This table covers 7 crystals that contain tungsten. For each, it gives the volume per atom, density and density of states near the Fermi level. We calculated them with SCAN in VASP.

```
crystal,volume per atom (Å³),density (g/cm³),DOS within 0.2 eV of the Fermi level (states/eV per atom)
BaWF6 (Fm-3m),23.4,3.868,1.803
MgW (Cmmm),16.4,10.519,0.520
Zr2HfWSi4 (Pm),16.3,8.392,0.433
ZrWC (P3m1),14.3,11.131,0.350
HfNbW2C4 (Pmm2),11.2,12.759,0.533
TaWC2 (P4/mmm),10.6,15.189,0.381
NbW2MoC4 (Pmm2),10.6,11.840,0.343
```

- The density of states near the Fermi level ranges from 0.343 states/eV per atom for NbW2MoC4 to 1.803 states/eV per atom for BaWF6.
- The density of states near the Fermi level and the volume per atom tend to rise together. A higher density of states near the Fermi level usually goes with a larger volume per atom.
- HfNbW2C4 and Zr2HfWSi4 break the pattern. The density of states near the Fermi level is 0.533 states/eV per atom for HfNbW2C4 and 0.433 states/eV per atom for Zr2HfWSi4. The volume per atom is 11.2 Å³ for HfNbW2C4 and 16.3 Å³ for Zr2HfWSi4, so that of HfNbW2C4 is smaller.
- The 4 crystals that contain carbon have a mean density of states near the Fermi level of 0.402 states/eV per atom. The others have a mean of 0.919 states/eV per atom.